Density, minimum optical phonon frequency, bulk modulus and Young's modulus of crystals of four elements, as calculated

What you see in the table are the density, minimum optical phonon frequency, bulk modulus and Young's modulus of 12 crystals of four elements, calculated with PET-OMat-S using UPET.

```
crystal      structure  density (g/cm³)  min. optical phonon at Γ (cm⁻¹)  bulk modulus (GPa)  Young's modulus (GPa)
HfTaNb2N4         C2/m             11.1                               21                 273                 294.62
NaScI2N2        P4/mbm              3.2                               26                  28                  30.49
GaInSbN             Pm              5.7                               32                  31                  36.20
KEuZn5Pd5         Cmm2              7.7                               48                  78                  93.34
ZnAlSbS            R3m              4.0                               52                  50                  67.32
HfTi3Nb2N6      P4/mmm              7.8                               62                 267                 337.75
Mn3ZnAl5Cu3       P4mm              5.8                               64                 127                 167.51
ZrSiGe4N8         C2/m              5.8                               69                 195                 331.69
Si4Ge2SnC3       I-4m2              4.4                               90                 114                 166.42
NbCr2MoN2         P4mm              8.1                              129                 291                 357.81
TaMo2CN2            Cm             10.8                              195                 348                 539.44
VCr3B3C           Amm2              6.3                              216                 297                 494.24
```

The density spans from 3.2 g/cm³ for NaScI2N2 up to 11.1 g/cm³ for HfTaNb2N4. Roughly speaking, the crystals that have the higher density are also the ones with the higher bulk modulus, though there are exceptions. One pair that breaks the pattern is KEuZn5Pd5 and ZrSiGe4N8. The density of KEuZn5Pd5 is 7.7 g/cm³ and that of ZrSiGe4N8 is 5.8 g/cm³, yet the bulk modulus of KEuZn5Pd5, 78 GPa, is lower than the 195 GPa of ZrSiGe4N8.